### Overview of the calculated minimum direct gaps of crystals that contain aluminium

Calculations with G0W0@PBEsol, carried out in VASP, provided the minimum direct gaps of the 11 crystals that contain aluminium given in the table. All calculations were performed on structures previously relaxed with PBE+D3(BJ). The mean atomic mass is not a calculated quantity. It follows directly from the chemical formula.

```
crystal            minimum direct gap (eV)  mean atomic mass (u)
AlB3N4 (P-6m2)                       5.259                 14.43
AlBN2 (P-6m2)                        3.988                 16.45
AlB3PN3 (Pmm2)                       2.454                 16.55
MgAl2SiO6 (P-3m1)                    4.046                 20.23
AlGaO3 (R3m)                         3.899                 28.94
AlCl3 (C2/m)                         7.915                 33.33
Al2PBr (R3m)                         1.281                 41.21
Al2SeS (R3m)                         3.355                 41.25
Al4Se3S (P3m1)                       3.175                 47.11
Al4TeSe2S (P3m1)                     2.278                 53.19
AlAuSe2 (Pmn2_1)                     0.917                 95.47
```

In general, a larger minimum direct gap is accompanied by a lower mean atomic mass. Counter to this tendency, the mean atomic mass of AlCl3 (33.33 u) is higher than that of AlBN2 (16.45 u), even though the minimum direct gap of AlCl3 is larger (7.915 eV vs 3.988 eV). Another deviation is observed for AlGaO3 and AlB3PN3. The larger minimum direct gap is obtained for AlGaO3 (3.899 eV, against 2.454 eV for AlB3PN3), but the mean atomic mass of AlGaO3, 28.94 u, is higher than the value of 16.55 u obtained for AlB3PN3.